## Results for crystals that contain magnesium: minimum optical phonon frequency, maximum zone-centre phonon frequency without LO shift and minimum direct gap

I've put the minimum optical phonon frequency, maximum zone-centre phonon frequency without LO shift and minimum direct gap of 8 crystals that contain magnesium into the table below. The figures come from vdW-DF-cx calculations run in SIESTA 5.4.2.

| crystal | structure | min. optical phonon at Γ (cm⁻¹) | max. phonon at Γ, no LO shift (cm⁻¹) | minimum direct gap (eV) |
|---|---|---|---|---|
| KMgF3 | cubic perovskite | 150.5 | 446 | 7.40 |
| MgF2 | fluorite | 290.8 | 395 | 6.89 |
| MgZnO2 | P4/mmm | 177.0 | 489 | 2.75 |
| MgZnSeS | P3m1 | 71.9 | 351 | 2.08 |
| MgZnTeSe | R3m | 29.6 | 279 | 1.74 |
| MgZn2O3 | P3m1 | 75.2 | 591 | 1.39 |
| MgHgSe2 | P3m1 | 35.3 | 271 | 0.45 |
| Mg2AsBr | R3m | 49.2 | 333 | 0.19 |

KMgF3 has the largest minimum direct gap in the table, at 7.40 eV, and Mg2AsBr the smallest, at 0.19 eV. If you compare two crystals, the one with the larger minimum direct gap usually has the higher minimum optical phonon frequency as well. The trend breaks down for MgZnTeSe and Mg2AsBr. Although MgZnTeSe has the larger minimum direct gap of the two (1.74 eV and 0.19 eV), its minimum optical phonon frequency is lower than that of Mg2AsBr (29.6 cm⁻¹ and 49.2 cm⁻¹).